**Table of mean nearest-neighbour distance and surface energy for films that contain tin**

Listed here are 15 films that contain tin together with their mean nearest-neighbour distance and surface energy, which were obtained from MACE-MPA-0 calculations in MACE.

| crystal | crystal structure | film | mean nearest-neighbour distance (Å) | surface energy (J/m²) |
|---|---|---|---|---|
| SnPb(11-20) | R-3m | 8.5 Å | 3.258 | 0.29 |
| Sn3Te2Se(10-10) | P-3m1 | 7.6 Å | 2.928 | 0.24 |
| SnS2(110) | I-42d | 8.7 Å | 2.357 | 0.43 |
| MgSnO3(0001) | R-3 | 14.3 Å | 2.027 | 1.01 |
| SnSb(100) | I-4m2 | 6.0 Å | 3.079 | 0.24 |
| LaNi2SiSn(100) | I4mm | 4.3 Å | 2.419 | 1.06 |
| AuPdSn8(100) | C222 | 6.6 Å | 2.801 | 0.41 |
| AuSn4(001) | Ccce | 6.5 Å | 2.774 | 0.37 |
| Ni3Sn2(100) | Pnma | 7.1 Å | 2.543 | 1.29 |
| CuAuSn8(010) | C222 | 11.7 Å | 2.791 | 0.32 |
| TiSnO4(100) | Pmn2_1 | 4.6 Å | 1.874 | 1.67 |
| Sn3Se2S(10-10) | P-3m1 | 10.8 Å | 2.793 | 0.20 |
| Sn4As3(10-11) | R-3m | 10.6 Å | 2.754 | 0.39 |
| Ni3Sn(100) | Pmmn | 10.5 Å | 2.568 | 1.53 |
| MgNi2Sn(110) | Heusler | 4.4 Å | 2.600 | 0.93 |

- Crystals with a larger mean nearest-neighbour distance tend to have a lower surface energy.
- Compared with Sn3Se2S(10-10), SnPb(11-20) has a larger mean nearest-neighbour distance (3.258 Å vs. 2.793 Å) and still a higher surface energy (0.29 J/m² vs. 0.20 J/m²), contrary to the trend.
- Ni3Sn(100) and SnS2(110) provide a further exception: with 2.568 Å, the mean nearest-neighbour distance of Ni3Sn(100) is larger than the 2.357 Å of SnS2(110), while the surface energy of Ni3Sn(100), at 1.53 J/m², is higher than that of SnS2(110) (0.43 J/m²).
- The lowest surface energy is found for Sn3Se2S(10-10) (0.20 J/m²), the highest surface energy for TiSnO4(100) (1.67 J/m²).